## Calculated maximum shift of a host atom, maximum gap near the Fermi level and outward shift of the neighbours for lithium vacancies

The table lists the maximum shift of a host atom, maximum gap near the Fermi level and outward shift of the neighbours of 7 lithium vacancies. All values were calculated with PBEsol in GPAW.

```
crystal     crystal structure                                      defect  max. shift of a host atom (Å)  max. gap near the Fermi level (eV)  mean outward shift of neighbours (Å)
NaLiY2Se4                C2/m                Li vacancy, cell of 31 atoms                            0.1                                 1.6                                  0.04
LiBr                 wurtzite                Li vacancy, cell of 35 atoms                            0.1                                 4.7                                 -0.02
LiCl                rock salt                Li vacancy, cell of 31 atoms                            0.1                                 6.4                                  0.06
Li5BrCl4                 Immm  Li vacancy (site 3 of 3), cell of 29 atoms                            0.1                                 5.7                                  0.03
SrLi4Se2I2             P4/mmm                Li vacancy, cell of 35 atoms                            0.9                                 1.2                                  0.75
BaLi3GaTe4              P-43m                Li vacancy, cell of 35 atoms                            0.9                                 0.8                                  0.23
Li4PH                    C2/c                Li vacancy, cell of 23 atoms                            1.0                                 0.3                                  1.02
```

The maximum gap near the Fermi level and the maximum shift of a host atom tend to move in opposite directions. A larger maximum gap near the Fermi level usually comes with a smaller maximum shift of a host atom. The maximum gap near the Fermi level is largest for the Li vacancy in LiCl, 6.4 eV, and smallest for the Li vacancy in Li4PH, 0.3 eV.